### Results for crystals with the bcc structure: density and lattice parameter a

We calculated the density and lattice parameter a of 11 crystals with the bcc structure with LDA, using VASP 6.6.1. The results are collected in the table.

\begin{tabular}{lrr}
\hline
crystal & density (g/cm³) & a (Å) \\
\hline
Sr & 3.0 & 4.574 \\
Zr & 7.2 & 3.483 \\
Gd & 9.0 & 3.874 \\
Sn & 7.8 & 3.704 \\
Al & 2.8 & 3.189 \\
Li & 0.6 & 3.344 \\
Y & 5.0 & 3.900 \\
W & 19.7 & 3.140 \\
Se & 6.9 & 3.364 \\
Rh & 12.5 & 3.010 \\
Yb & 9.8 & 3.887 \\
\hline
\end{tabular}

The lattice parameter a was largest for Sr (4.574 Å) and smallest for Rh (3.010 Å). Sorting the crystals by lattice parameter a did not bring the density into any clear order.

LDA usually gives volumes slightly smaller than measured, and so densities slightly too high.